## Films that contain selenium compared by mean nearest-neighbour distance and surface energy

Here we have 9 films that contain selenium, and for each one the mean nearest-neighbour distance and surface energy were calculated with PET-MAD-S 1.6, using UPET.

| crystal | crystal structure | film | mean nearest-neighbour distance (Å) | surface energy (J/m²) |
|---|---|---|---|---|
| ZnCd3Se4(11-20) | P3m1 | 4.2 Å | 2.50 | 0.28 |
| CdHg2Se3(11-20) | P3m1 | 4.3 Å | 2.58 | 0.22 |
| MgCd2Te2Se(11-20) | P3m1 | 4.5 Å | 2.65 | 0.27 |
| Sc2Ge2Te3Se2(010) | Cm | 11.4 Å | 2.69 | 0.16 |
| CdSn4Se5(100) | I4/m | 9.3 Å | 2.74 | 0.27 |
| SnPb2Se2S(11-20) | P3m1 | 8.6 Å | 2.74 | 0.22 |
| CsYHgSe3(110) | Cmcm | 8.1 Å | 2.80 | 0.33 |
| SnPb4Se5(100) | I4/mmm | 8.8 Å | 2.84 | 0.26 |
| Pb5Te4Se(110) | I4/mmm | 9.6 Å | 3.12 | 0.27 |

If you run down the column, CsYHgSe3(110) has the highest surface energy at 0.33 J/m², and Sc2Ge2Te3Se2(010) has the lowest at 0.16 J/m². If you try to line up the mean nearest-neighbour distances against the surface energies, no clear pattern comes out for these crystals.